For 12 crystals that contain titanium I calculated the formation energy and density of states near the Fermi level with rev-vdW-DF2, using Quantum ESPRESSO, and collected the results below.

```
crystal           formation energy (eV/atom)  DOS within 0.2 eV of the Fermi level (states/eV per atom)
TiPtTe4 (P2/m)                       -0.4294                                                        0.6
TiPdTe4 (P-3m1)                      -0.4622                                                        0.5
TiSnTe4 (P3m1)                       -0.3689                                                        0.6
ZrTiTe4 (P2/m)                       -0.7981                                                        0.4
TiTaS4 (P-3m1)                       -1.3338                                                        0.4
Ti2Ge2SnC (P3m1)                      0.1517                                                        0.6
TiPtSe4 (C2/m)                       -0.7014                                                        0.3
TiReTe4 (P-6m2)                      -0.2109                                                        0.7
TiTe2 (P6_3mc)                       -0.7243                                                        0.5
TiPtS4 (P-3m1)                       -0.9770                                                        0.2
ZrTiSe4 (P2/m)                       -1.2454                                                        0.2
TiWTe4 (Cm)                          -0.2710                                                        0.6
```

Of all the crystals here, TiTaS4 has the lowest formation energy, -1.3338 eV/atom, and Ti2Ge2SnC the highest, 0.1517 eV/atom. Crystals with a higher density of states near the Fermi level mostly have a higher formation energy as well, though not in every case. Compare TiTaS4 and TiPtS4: TiTaS4 has a density of states near the Fermi level of 0.4 states/eV per atom and TiPtS4 one of 0.2 states/eV per atom, so TiTaS4 has the higher density of states near the Fermi level. Its formation energy is lower, though: -1.3338 eV/atom for TiTaS4, -0.9770 eV/atom for TiPtS4.